The table below lists the mean nearest-neighbour distance and band gap of 17 films that contain indium, all of which were calculated with PBEsol in VASP.

```
crystal           crystal structure                    film  mean nearest-neighbour distance (Å)  band gap (eV)
LiInF4(010)                    Pbcn                   5.9 Å                                 1.92            4.6
YIn3O6(0001)                      –  10 Å, Y at the surface                                 2.10            1.9
AlGaInN3(11-20)                P3m1                   9.8 Å                                 1.91            1.0
InAs(110)                         –  9 Å, As at the surface                                 2.62            0.8
InAgO2(11-20)                  R-3m                   6.6 Å                                 2.06            0.5
Ga2InB2P5(100)                I-4m2                   3.6 Å                                 2.07            0.5
AlGa3InP5(11-20)                R3m                   5.9 Å                                 2.36            0.4
In2PBr(100)                  Pmn2_1                   6.2 Å                                 2.70            0.3
In2SbAs(010)                     Cm                   6.7 Å                                 2.68            0.2
ScGaIn2N4(110)                    –  9 Å, Ga at the surface                                 2.19            0.0
InSb(110)                      Cmcm                   8.7 Å                                 2.94            0.0
InAg3Sn2(100)                     –  7 Å, Sn at the surface                                 2.88            0.0
InAu2Sb(100)                   Pmmn                   6.6 Å                                 2.76            0.0
In5AsP2N2(100)                I-4m2                   7.9 Å                                 2.30            0.0
Zr2InC(11-20)              P6_3/mmc                   8.3 Å                                 2.41            0.0
MgIn(110)                         –  9 Å, In at the surface                                 3.15            0.0
In3Ni2(0001)                  P-3m1                  10.6 Å                                 2.62            0.0
```

The two ends of the range of mean nearest-neighbour distance are MgIn(110), with the largest mean nearest-neighbour distance of 3.15 Å, and AlGaInN3(11-20), with the smallest mean nearest-neighbour distance of 1.91 Å. There is a tendency in the table for a larger mean nearest-neighbour distance to go together with a smaller band gap, even if not every crystal fits it. Not all crystals fit this pattern, as the case of In2PBr(100) and ScGaIn2N4(110) shows: the mean nearest-neighbour distance of In2PBr(100) is larger (2.70 Å against 2.19 Å), while its band gap is larger (0.3 eV against 0.0 eV). Likewise, when In2SbAs(010) is compared with In5AsP2N2(100), the mean nearest-neighbour distance is larger for In2SbAs(010) (2.68 Å rather than 2.30 Å), and yet its band gap is larger (0.2 eV rather than 0.0 eV). In terms of mean nearest-neighbour distance, LiInF4(010) and AlGaInN3(11-20) are almost the same (1.92 Å against 1.91 Å), whereas their band gap is clearly different (4.6 eV against 1.0 eV).